For 10 crystals that contain oxygen, the table gives the volume per atom and band gap. These values come from calculations with TM, carried out in VASP 6.6.1.

```
crystal,structure,volume per atom (Å³),band gap (eV)
Sc2AsO,R-3m,15.3,0.00
SrPt2O6,P-31m,14.1,0.00
Sr2MoO4,I4/mmm,14.1,0.00
Sr2AgSbO6,I4/m,13.5,0.76
Sr2ZrTiO6,P4/mmm,13.2,1.95
ZrHfO4,I4_1/a,11.2,4.35
AlAgO2,R-3m,11.0,1.52
LiNbO3,R3c,10.5,3.71
GeO2,Pbcn,9.3,2.10
Al2O3,R-3c,8.5,6.29
```

Grouping by whether they contain strontium, we find a mean band gap of 0.68 eV for the 4 that do and 3.00 eV for those that do not. If we compare the band gap with the volume per atom, the one generally rises as the other falls, though not in every case. The tendency does not always hold. For ZrHfO4 the band gap is 4.35 eV, for GeO2 it is 2.10 eV. The volume per atom of ZrHfO4 is 11.2 Å³, which is larger than the 9.3 Å³ of GeO2.